## Crystals that contain germanium compared by effective hole mass, minimum direct gap and density

What this table holds is the effective hole mass, minimum direct gap and density of 12 crystals that contain germanium. None of it is measured: every value comes from r2SCAN calculations run in VASP.

<table>
<tr><th>crystal</th><th>structure</th><th>hole mass (mₑ)</th><th>minimum direct gap (eV)</th><th>density (g/cm³)</th></tr>
<tr><td>Ba2MgGe2O7</td><td>P-42_1m</td><td>7.87</td><td>4.474</td><td>4.72</td></tr>
<tr><td>Ca2GeO4</td><td>Pbam</td><td>1.96</td><td>3.535</td><td>4.33</td></tr>
<tr><td>HfSi2GeO8</td><td>P-1</td><td>1.57</td><td>3.498</td><td>6.52</td></tr>
<tr><td>HfSi2GeO8</td><td>Immm</td><td>1.51</td><td>3.280</td><td>6.44</td></tr>
<tr><td>HfGeO4</td><td>Pmmn</td><td>1.36</td><td>1.772</td><td>8.26</td></tr>
<tr><td>ZrHfGe2O6</td><td>P4mm</td><td>0.75</td><td>2.182</td><td>6.15</td></tr>
<tr><td>ZrSiGe2O6</td><td>Pmm2</td><td>0.62</td><td>2.660</td><td>4.85</td></tr>
<tr><td>SiGeSnTe6</td><td>Cc</td><td>0.52</td><td>0.676</td><td>5.28</td></tr>
<tr><td>Sr2Ge</td><td>Pnma</td><td>0.32</td><td>0.666</td><td>4.07</td></tr>
<tr><td>HfPtGe</td><td>half-Heusler</td><td>0.31</td><td>1.593</td><td>12.88</td></tr>
<tr><td>Si9Ge5</td><td>C2</td><td>0.18</td><td>1.131</td><td>3.48</td></tr>
<tr><td>TlGeI3</td><td>cubic perovskite</td><td>0.03</td><td>0.344</td><td>5.53</td></tr>
</table>

- If you run down the column, Ba2MgGe2O7 has the largest effective hole mass at 7.87 mₑ, and TlGeI3 has the smallest at 0.03 mₑ.
- Looking across the table, a larger minimum direct gap tends to come with a larger effective hole mass.
- The tendency does not hold for every pair. ZrSiGe2O6 has the larger minimum direct gap (2.660 eV against 1.772 eV for HfGeO4), yet its effective hole mass of 0.62 mₑ is smaller than that of HfGeO4, at 1.36 mₑ.
- Of the crystals here, 7 contain oxygen. Their mean effective hole mass is 2.23 mₑ, against 0.27 mₑ for the others.